The table lists the calculated surface energy and mean nearest-neighbour distance of 9 films with (100) faces, obtained at the MACE-MPA-0 level with MACE.

| crystal | crystal structure | film | surface energy (J/m²) | mean nearest-neighbour distance (Å) |
|---|---|---|---|---|
| SiGeO4(100) | P-42_1m | 8.6 Å | 0.95 | 1.78 |
| TiO2(100) | rutile | 11.5 Å | 0.60 | 1.89 |
| GdScO3(100) | Pnma | 8.7 Å | 1.22 | 2.10 |
| Zr2HfN3(100) | P2_1/m | 11.2 Å | 2.34 | 2.18 |
| TiCoSi(100) | Pnma | 9.2 Å | 2.80 | 2.35 |
| AlCu(100) | C2/m | 7.6 Å | 1.21 | 2.57 |
| Zr3Ga2(100) | P4/mbm | 7.3 Å | 1.79 | 2.75 |
| InSb(100) | I-4m2 | 14.5 Å | 0.28 | 3.02 |
| LaScTe(100) | P4/nmm | 11.1 Å | 0.73 | 3.10 |

At one end of the range was TiCoSi(100), with a surface energy of 2.80 J/m². At the other was InSb(100), with 0.28 J/m². The surface energies did not follow the mean nearest-neighbour distances in any evident way.